Each row of the table is one of 9 point defects in crystals that contain gallium, and the columns give its change in volume per atom, density of states near the Fermi level and distance to the site's neighbours. The numbers were calculated in GPAW with r2SCAN.

| crystal | crystal structure | defect | change in volume (%) | DOS within 0.4 eV of the Fermi level (states/eV per atom) | mean distance to neighbours (Å) |
|---|---|---|---|---|---|
| Nb3Ga | Pm-3n | 12.5% Al | 0.0 | 1.180 | 2.89 |
| GaRu | P4/mmm | 25% In, −1.5% biaxial strain in the (001) plane | 4.4 | 0.844 | 2.63 |
| YTi2Ga4 | I4/mmm | 25% Si | −2.4 | 0.626 | 2.75 |
| SrGaAg2 | R-3m | 25% Ca | −2.0 | 0.443 | 3.49 |
| BaMg14Ga | Amm2 | 7.14% Sn | 0.0 | 0.439 | 3.25 |
| GaIn2Te3 | P-3m1 | 25% Sn | 1.5 | 0.376 | 3.14 |
| Hf2GaSb3 | P-4m2 | 25% W | −3.4 | 0.347 | 2.92 |
| LiGa3 | Cu3Au type | Hf-doped, cell of 32 atoms | 0.1 | 0.328 | 2.89 |
| Ga2Cu | P4/mmm | 25% Si | −1.1 | 0.239 | 2.64 |

Sorting by distance to the site's neighbours does not put the crystals in any recognisable order of change in volume per atom. A nearly equal distance to the site's neighbours does not mean a similar change in volume per atom. GaRu with 25% In has 2.63 Å and 4.4 %, Ga2Cu with 25% Si has 2.64 Å and −1.1 %. The largest distance to the site's neighbours here is that of SrGaAg2 with 25% Ca, 3.49 Å, and the smallest is that of GaRu with 25% In, 2.63 Å.